The net spin moments per atom of crystals that contain oxygen

Calculations with r2SCAN in VASP 6.6.1 provide the net spin moments per atom of 10 crystals that contain oxygen, which are set out in the table below. The crystal structures used in these calculations had previously been relaxed with PBE. The mean atomic mass listed in the table is not a result of the calculations but follows directly from the chemical formula.

```json
[
  {"crystal": "Ta3CrO8", "structure": "Immm", "net moment per atom (μB)": 0.23, "mean atomic mass (u)": 60.24},
  {"crystal": "SrRuO3", "structure": "P4/mmm", "net moment per atom (μB)": 0.00, "mean atomic mass (u)": 47.34},
  {"crystal": "BaSrTiRuO6", "structure": "P4mm", "net moment per atom (μB)": 0.20, "mean atomic mass (u)": 46.99},
  {"crystal": "ZnCuO2", "structure": "P-4m2", "net moment per atom (μB)": 0.25, "mean atomic mass (u)": 40.23},
  {"crystal": "Ti2TaVO8", "structure": "Immm", "net moment per atom (μB)": 0.17, "mean atomic mass (u)": 37.97},
  {"crystal": "KRuO4", "structure": "I4_1/a", "net moment per atom (μB)": 0.17, "mean atomic mass (u)": 34.03},
  {"crystal": "KScFe2O4", "structure": "P4/mmm", "net moment per atom (μB)": 0.89, "mean atomic mass (u)": 32.47},
  {"crystal": "TiCoO3", "structure": "R-3", "net moment per atom (μB)": 0.60, "mean atomic mass (u)": 30.96},
  {"crystal": "Co2SiO4", "structure": "spinel", "net moment per atom (μB)": 0.86, "mean atomic mass (u)": 29.99},
  {"crystal": "CaMnO3", "structure": "Pnma", "net moment per atom (μB)": 0.60, "mean atomic mass (u)": 28.60}
]
```

As a rough tendency, rather than a strict rule, the net spin moment per atom is smaller for those crystals whose mean atomic mass is higher. The comparison between Ta3CrO8 and Ti2TaVO8 does not fit this picture. The mean atomic mass of Ta3CrO8 is 60.24 u, higher than the 37.97 u of Ti2TaVO8, but the net spin moment per atom of Ta3CrO8 is larger, at 0.23 μB compared with 0.17 μB.